Crystals of space group P-6m2 that contain nitrogen: volume per atom and Grüneisen parameter

Below are 9 crystals of space group P-6m2 that contain nitrogen. For each one the volume per atom and Grüneisen parameter were calculated with PET-OMAD-S, using UPET.

| crystal | volume per atom (Å³) | Grüneisen parameter at 300 K |
|---|---|---|
| Ta2VN3 | 9.956 | 1.695 |
| TiWN2 | 9.749 | 1.480 |
| Ta2NbN3 | 10.649 | 1.671 |
| VWN2 | 9.281 | 1.597 |
| TaVN2 | 9.589 | 1.580 |
| ZrHfN2 | 11.532 | 2.032 |
| Ta2MoN3 | 10.387 | 1.712 |
| NbVN2 | 9.578 | 1.545 |
| ZrTiN2 | 10.519 | 1.888 |

The volume per atom and the Grüneisen parameter mostly rise together. A crystal with a larger volume per atom usually has a larger Grüneisen parameter. TiWN2 has a larger volume per atom than VWN2 (9.749 Å³ against 9.281 Å³). Yet its Grüneisen parameter is smaller: 1.480 against 1.597. Another exception is Ta2NbN3 compared with Ta2MoN3. Its volume per atom is larger: 10.649 Å³, while Ta2MoN3 has 10.387 Å³. Still, its Grüneisen parameter of 1.671 is smaller than the 1.712 of Ta2MoN3. On average, the Grüneisen parameter is 1.604 for the crystals that contain vanadium, of which there are 4. It is 1.757 for the rest.